## Crystals of space group Fddd that contain phosphorus: calculated lattice parameter a, lattice parameter b and formation energy

For 6 crystals of space group Fddd that contain phosphorus, the lattice parameter a, lattice parameter b and formation energy were calculated with PBE in VASP. The values are collected in the following table.

```json
[
  {"crystal": "NdNi2P4", "a (Å)": 5.158, "b (Å)": 9.291, "formation energy (eV/atom)": -0.711},
  {"crystal": "SrCo2P4", "a (Å)": 5.199, "b (Å)": 9.341, "formation energy (eV/atom)": -0.656},
  {"crystal": "BaFe2P4", "a (Å)": 5.386, "b (Å)": 9.505, "formation energy (eV/atom)": -0.624},
  {"crystal": "KNi2P4", "a (Å)": 5.219, "b (Å)": 9.619, "formation energy (eV/atom)": -0.404},
  {"crystal": "SrNi2P4", "a (Å)": 5.210, "b (Å)": 9.592, "formation energy (eV/atom)": -0.663},
  {"crystal": "SrMn2P4", "a (Å)": 5.310, "b (Å)": 9.451, "formation energy (eV/atom)": -0.588}
]
```

Among these crystals, BaFe2P4 has the largest lattice parameter a, at 5.386 Å, and NdNi2P4 the smallest, at 5.158 Å. A crystal with a higher formation energy usually also has a larger lattice parameter a, with some exceptions.

The comparison of KNi2P4 with BaFe2P4 departs from the trend: the formation energy is -0.404 eV/atom for KNi2P4 and -0.624 eV/atom for BaFe2P4, but the lattice parameter a is 5.219 Å and 5.386 Å, so KNi2P4 has the smaller value. A mean lattice parameter a of 5.196 Å is found for the 3 crystals that contain nickel, compared with 5.298 Å for the rest.